Sheets that contain phosphorus: energy above the bulk, layer spacing and mean nearest-neighbour distance

For 6 sheets that contain phosphorus, the table gives the energy above the bulk, layer spacing and mean nearest-neighbour distance as calculated with PET-OMAD-S+D3(BJ). The calculations were run in UPET.

| crystal | form | energy above the bulk (J/m²) | layer spacing (Å) | mean nearest-neighbour distance (Å) |
|---|---|---|---|---|
| ScNbP2Br2 | 3 layers | 0.7 | 5.6534 | 2.49 |
| WPBr | 3 layers | 1.1 | 6.2453 | 2.47 |
| GeP | 2 layers | 0.9 | 5.9265 | 2.34 |
| Zn2PBr | 2 layers | 0.5 | 6.5391 | 2.34 |
| AlB3P2N2 | 2 layers | 0.5 | 6.1149 | 1.61 |
| B4PN3 | 2 layers | 0.4 | 3.5157 | 1.51 |

ScNbP2Br2 has the largest mean nearest-neighbour distance in the table, 2.49 Å, and B4PN3 the smallest, 1.51 Å. There is a general tendency for the energy above the bulk and the mean nearest-neighbour distance to rise together, though not in every case. WPBr and ScNbP2Br2 go against this. The energy above the bulk of WPBr is higher (1.1 J/m² against 0.7 J/m²), but its mean nearest-neighbour distance is smaller than that of ScNbP2Br2 (2.47 Å against 2.49 Å).